### Comparison of crystals that contain tellurium by density, formation energy and mean nearest-neighbour distance

We calculated the density, formation energy and mean nearest-neighbour distance of 8 crystals that contain tellurium with MACE-MPA-0 in MACE 0.3.16 and list the results below. The mean atomic mass is not a calculated result but follows directly from the chemical formula.

| crystal | structure | density (g/cm³) | formation energy (eV/atom) | mean atomic mass (u) | mean nearest-neighbour distance (Å) |
|---|---|---|---|---|---|
| La3PTe2 | I4/mmm | 6.12 | -1.631 | 117.2 | 3.017 |
| Ge2SnTe3 | Cm | 5.90 | -0.169 | 107.8 | 2.887 |
| SrAlGaTe4 | I222 | 4.81 | -0.814 | 99.2 | 2.788 |
| PdPtTe4 | Pca2_1 | 8.96 | -0.323 | 135.3 | 2.760 |
| CdHg4TeS4 | R3m | 6.74 | -0.224 | 117.1 | 2.623 |
| Cr3Te | Fm-3m | 8.69 | 0.424 | 70.9 | 2.601 |
| Fe2TeSe | P-6m2 | 7.59 | 0.021 | 79.6 | 2.545 |
| TaTeO | Cmmm | 9.57 | -1.293 | 108.2 | 2.313 |

The lowest density, 4.81 g/cm³, belongs to SrAlGaTe4, and the highest, 9.57 g/cm³, to TaTeO. The density broadly decreases as the mean nearest-neighbour distance increases across the table. One departure from this trend concerns La3PTe2 and SrAlGaTe4. Although the mean nearest-neighbour distance of La3PTe2 is larger (3.017 Å versus 2.788 Å), its density is higher (6.12 g/cm³ versus 4.81 g/cm³). CdHg4TeS4 and Cr3Te are almost alike in mean nearest-neighbour distance, at 2.623 Å and 2.601 Å, while their values of density, 6.74 g/cm³ and 8.69 g/cm³, are well apart.